We take 18 crystals of space group R3m that contain nitrogen and compare their density, maximum zone-centre phonon frequency without LO shift and minimum optical phonon frequency, calculated with PET-OMat-S+D3(BJ) using UPET. No calculation is needed for the mean atomic mass, since the formula fixes it.

| crystal | density (g/cm³) | max. phonon at Γ, no LO shift (cm⁻¹) | min. optical phonon at Γ (cm⁻¹) | mean atomic mass (u) |
|---|---|---|---|---|
| AlIn3Sb3N | 5.7 | 598.82 | 42 | 93.8 |
| LiInNCl | 4.6 | 471.87 | 39 | 42.8 |
| ZnSnN2 | 6.4 | 624.58 | 92 | 53.0 |
| In4AsP2N | 5.3 | 480.25 | 33 | 76.3 |
| LiYNCl | 3.8 | 451.86 | 120 | 36.3 |
| YSc4Al2N7 | 4.6 | 682.68 | 89 | 30.1 |
| Y2Sc2InN5 | 5.9 | 602.89 | 87 | 45.3 |
| ScAlIn2N4 | 6.6 | 647.83 | 102 | 44.7 |
| Al2PN | 2.8 | 650.42 | 161 | 24.7 |
| Sc4Al2GaN7 | 4.7 | 709.82 | 86 | 28.7 |
| YScN2 | 4.2 | 592.80 | 115 | 40.5 |
| Zr2BrN2Cl | 5.1 | 611.24 | 95 | 54.3 |
| Ti2BrN2Cl | 4.3 | 604.56 | 92 | 39.9 |
| Y2GaInN4 | 6.8 | 593.97 | -52 | 52.3 |
| ZnGeN2 | 5.9 | 752.46 | 120 | 41.5 |
| Ga3In2N5 | 6.4 | 693.60 | 61 | 50.9 |
| MgSiN2 | 3.1 | 1040.14 | 202 | 20.1 |
| Y2ScInN4 | 6.2 | 592.27 | 92 | 49.2 |

Looking at density, the range runs from 2.8 g/cm³ for Al2PN up to 6.8 g/cm³ for Y2GaInN4. A higher mean atomic mass usually comes with a higher density here, with some exceptions.

Take In4AsP2N and ScAlIn2N4: the mean atomic mass is higher for In4AsP2N (76.3 u against 44.7 u), but the density is lower (5.3 g/cm³ against 6.6 g/cm³). Why is In4AsP2N less dense than ScAlIn2N4 when its atoms are heavier? Density is mean atomic mass over volume per atom. The volume per atom of In4AsP2N is 23.68 Å³, against 11.21 Å³ for ScAlIn2N4, and that more than cancels the extra mass. Split the table: the 8 crystals that contain indium average 5.9 g/cm³ in density, the remaining ones 4.5 g/cm³.

A minus sign on a phonon frequency here marks an imaginary frequency. If one shows up, this form of the structure is not stable.